### Crystals of three elements: longitudinal speed of sound and shear modulus

We calculated longitudinal speed of sound and shear modulus for 7 crystals of three elements. The runs used MACE-MPA-0 in MACE. Results are in the table.

```json
[
  {"crystal": "SrCaO2", "structure": "P-3m1", "longitudinal speed of sound (km/s)": 6.154, "shear modulus (GPa)": 48},
  {"crystal": "CoPdSi2", "structure": "P2_1", "longitudinal speed of sound (km/s)": 6.035, "shear modulus (GPa)": 56},
  {"crystal": "Al2Os6C", "structure": "P4/mmm", "longitudinal speed of sound (km/s)": 4.803, "shear modulus (GPa)": 70},
  {"crystal": "NiPd3Ge4", "structure": "Cc", "longitudinal speed of sound (km/s)": 4.391, "shear modulus (GPa)": 40},
  {"crystal": "EuGdO2", "structure": "R3m", "longitudinal speed of sound (km/s)": 4.147, "shear modulus (GPa)": 34},
  {"crystal": "Ti2As2O", "structure": "Cmcm", "longitudinal speed of sound (km/s)": 3.977, "shear modulus (GPa)": 15},
  {"crystal": "HfSn3Te8", "structure": "R-3m", "longitudinal speed of sound (km/s)": 2.410, "shear modulus (GPa)": 11}
]
```

Crystals with a higher longitudinal speed of sound mostly have a higher shear modulus as well. Compare SrCaO2 and Al2Os6C. Longitudinal speed of sound: 6.154 km/s and 4.803 km/s. Shear modulus: 48 GPa and 70 GPa. So SrCaO2 has the higher longitudinal speed of sound but the lower shear modulus. The shear modulus ranges from 11 GPa for HfSn3Te8 to 70 GPa for Al2Os6C.